Calculated gap between filled and empty levels and maximum atomic spin moment are given for 9 point defects in crystals that contain oxygen, using RS-DDH as implemented in the unnamed code. Prior to these calculations, the geometries were relaxed using HSE06.

| crystal | crystal structure | defect | gap between filled and empty levels (eV) | max. spin moment of an atom (μB) |
|---|---|---|---|---|
| Y2Si2O7 | P2_1/m | H-doped, cell of 44 atoms | 3.330 | 0.094 |
| Y2O3 | Ia-3 | As-doped, cell of 40 atoms | 2.599 | 0.304 |
| BaGeB2O6 | R-3 | P-doped, cell of 40 atoms | 4.000 | 0.308 |
| SnO2 | Pbcn | Ag-doped, cell of 24 atoms | 2.109 | 0.355 |
| Y2CN2O2 | P6_3/mmc | C vacancy, cell of 41 atoms | 3.149 | 0.402 |
| MgMoO4 | C2/m | P-doped, cell of 48 atoms | 2.856 | 0.419 |
| InAgSe2O8 | C2/m | N-doped, cell of 48 atoms | 3.381 | 0.509 |
| SrTiO3 | I4/mcm | Si-doped, cell of 40 atoms | 1.794 | 0.654 |
| BaNi2As2O8 | R-3 | P-doped, cell of 52 atoms | 5.414 | 1.752 |

The tabulated values show no consistent link between maximum atomic spin moment and gap between filled and empty levels. Across the set, gap between filled and empty levels spans 1.794 eV (Si-doped SrTiO3) to 5.414 eV (P-doped BaNi2As2O8).